## The density, volume per atom, maximum atomic spin moment and formation energy of crystals that contain iridium

The table lists the density, volume per atom, maximum atomic spin moment and formation energy of 7 crystals that contain iridium. The values were calculated with PBEsol in the unnamed plane-wave code.

| crystal | density (g/cm³) | volume per atom (Å³) | max. spin moment of an atom (μB) | formation energy (eV/atom) |
|---|---|---|---|---|
| Fe6Ni3IrRu2 (Cmmm) | 10.78 | 11.62 | 2.282 | 0.1295 |
| Co5Ir5Ru2 (P3m1) | 16.02 | 12.59 | 1.604 | 0.0857 |
| NiPt2Ir2 (C2/m) | 20.04 | 13.81 | 0.211 | 0.0732 |
| CoIrW (Imma) | 17.94 | 13.42 | 0.847 | 0.0391 |
| Ga3Co2Ir (P4/mmm) | 11.72 | 12.26 | 0.330 | -0.3498 |
| Mg4CoNiIr10B4 (P4/m) | 14.45 | 12.52 | 1.783 | -0.3564 |
| La2Mn3Ir3Ge4 (P2/m) | 10.78 | 16.81 | 2.483 | -0.4952 |

Crystals with a larger maximum atomic spin moment mostly have a lower density. Co5Ir5Ru2 and Ga3Co2Ir are an exception. Co5Ir5Ru2 has the larger maximum atomic spin moment (1.604 μB against 0.330 μB). Yet its density is higher, at 16.02 g/cm³ against 11.72 g/cm³.